The table below lists the gap between filled and empty levels and defect formation energy of 18 point defects in crystals that contain titanium, all calculated with PBE in VASP 6.6.1.

```
crystal	crystal structure	defect	gap between filled and empty levels (eV)	defect formation energy (eV)
Mg2TiO4	spinel	Ti vacancy, cell of 27 atoms	0.017	15.7
ZrHfTi2O8	P2	Cu interstitial, cell of 37 atoms	0.000	2.5
TiFeO3	R3c	Fe vacancy, cell of 39 atoms	0.000	-0.3
PbTiO3	P4mm	Ti interstitial, cell of 31 atoms	0.210	0.8
TiSiO4	F-43m	Ti vacancy, cell of 23 atoms	0.396	16.7
BaTiO3	Cmm2	Ti vacancy, +2.4% biaxial strain in the (110) plane, cell of 29 atoms	0.000	13.4
TiSiC2	R3m	Si-on-Ti antisite, cell of 28 atoms	1.441	0.0
TiSi5C6	P3m1	Ti vacancy, cell of 47 atoms	0.891	4.2
HfTiO4	Pmn2_1	Hf vacancy, cell of 23 atoms	0.278	16.7
Ba2HfTiO6	Amm2	O interstitial, cell of 31 atoms	2.399	1.2
SrTiO3	P4mm	Li interstitial, cell of 41 atoms	0.000	0.8
TiO2	P3_121	Ti vacancy, cell of 26 atoms	0.328	4.9
ZrTi2Pb3O9	Pmm2	Zr-on-Pb antisite (site 2 of 2), cell of 30 atoms	0.000	-2.2
KLaTi2O6	Amm2	Ti vacancy, cell of 29 atoms	0.000	14.2
Mg2TiGeO6	R3	Mg-on-Ti antisite, cell of 40 atoms	0.000	6.3
Li4TiO4	Cmcm	O interstitial, cell of 37 atoms	3.780	1.0
K2TiF6	P-3m1	K vacancy, cell of 26 atoms	0.000	6.8
Zr2HfTiO8	Pm	H interstitial, cell of 25 atoms	1.079	2.7
```

Across these crystals, the gap between filled and empty levels and the defect formation energy do not appear to be related in any obvious way.